Calculated mean nearest-neighbour distance and formation energy of crystals of three elements

Calculations with LDA, carried out in VASP, yielded the mean nearest-neighbour distance and formation energy of the 18 crystals of three elements shown in the table.

```
crystal   structure  mean nearest-neighbour distance (Å)  formation energy (eV/atom)
MnFe2Ni3     P4/mmm                                 2.39                      -0.006
SrMg4Hf       P-6m2                                 2.99                       0.176
Zn4Te3Se      P-43m                                 2.51                      -0.443
CsAu4Se3     P4/mmm                                 2.74                      -0.086
TiNb2Si6       C222                                 2.55                      -0.652
LaMgSi       I4_1md                                 2.79                      -0.432
Ti2SiSn       P-6m2                                 2.66                      -0.407
ZrTaSi4        F222                                 2.57                      -0.601
TaWSi          Cmcm                                 2.62                       0.036
In2Ni3Au     P6/mmm                                 2.55                      -0.061
Mg3Ni3P4      P-43m                                 2.32                      -0.492
TaRuO4         Cmmm                                 1.99                      -2.286
Cd4Te3Se      P-43m                                 2.69                      -0.393
GaAlAs2          Cm                                 2.43                      -0.381
Ni2AuSn       F-43m                                 2.64                       0.003
LiScO2     P6_3/mmc                                 1.83                      -3.184
ZrTiC2        P-3m1                                 2.23                      -0.861
ZrWO5          I4mm                                 1.86                      -2.830
```

A higher formation energy is in general accompanied by a larger mean nearest-neighbour distance. One departure is seen for MnFe2Ni3, whose formation energy of -0.006 eV/atom is higher than the -0.432 eV/atom of LaMgSi, while its mean nearest-neighbour distance of 2.39 Å is smaller than the 2.79 Å of LaMgSi. Likewise, TaWSi is found to have a higher formation energy than CsAu4Se3, 0.036 eV/atom as opposed to -0.086 eV/atom, while its mean nearest-neighbour distance is nevertheless smaller, with 2.62 Å for TaWSi and 2.74 Å for CsAu4Se3. Values of mean nearest-neighbour distance extend from 1.83 Å, calculated for LiScO2, up to 2.99 Å, calculated for SrMg4Hf.